The following table contains the formation energy, density and mean nearest-neighbour distance of 14 crystals that contain calcium. None of the values are measured. They were obtained from calculations with MACE-MPA-0 in MACE. The mean atomic mass needs no calculation, since it is determined by the formula of each crystal.

| crystal | structure | mean atomic mass (u) | formation energy (eV/atom) | density (g/cm³) | mean nearest-neighbour distance (Å) |
|---|---|---|---|---|---|
| CaLaMg4 | F-43m | 46.03 | −0.11 | 2.7 | 3.2883 |
| CaCdAsI | P-6m2 | 88.58 | −0.66 | 4.3 | 2.9400 |
| BaCaZn2Ge2 | P-6m2 | 75.57 | −0.50 | 5.0 | 2.8059 |
| CaZrCu2Sn2 | R3m | 82.64 | −0.40 | 6.3 | 2.7111 |
| Ca8Bi3AsO2 | Amm2 | 75.32 | −1.59 | 4.7 | 2.6869 |
| CaRu2Ge2 | I4/mmm | 77.50 | −0.52 | 6.8 | 2.6268 |
| Ca6Ge2SO | C2/m | 43.38 | −1.31 | 2.9 | 2.5680 |
| Ca5ZnO6 | Amm2 | 30.15 | −2.74 | 3.1 | 2.2242 |
| BaCaHf2O6 | Amm2 | 63.04 | −3.48 | 7.2 | 2.1690 |
| Ca2ScTaO6 | P4/mmm | 40.21 | −3.20 | 5.1 | 2.1233 |
| Ca3HfTi2O9 | P-3m1 | 35.90 | −3.29 | 4.8 | 2.0748 |
| Ca3HfGeO7 | I4mm | 40.28 | −2.90 | 5.1 | 2.0544 |
| CaZn3O4 | Pm | 37.53 | −1.89 | 4.6 | 2.0215 |
| CaZnC2O6 | R-3 | 22.55 | −2.02 | 3.4 | 1.4920 |

- Crystals with a larger mean nearest-neighbour distance tend to have a higher formation energy as well, although the relation is not strict.
- A case that does not fit is that of BaCaHf2O6 and CaZnC2O6. The mean nearest-neighbour distance is 2.1690 Å for BaCaHf2O6 and 1.4920 Å for CaZnC2O6, and the formation energy is −3.48 eV/atom and −2.02 eV/atom, so the crystal with the larger mean nearest-neighbour distance here has the lower formation energy.
- The values of formation energy span the interval between BaCaHf2O6, at −3.48 eV/atom, and CaLaMg4, at −0.11 eV/atom.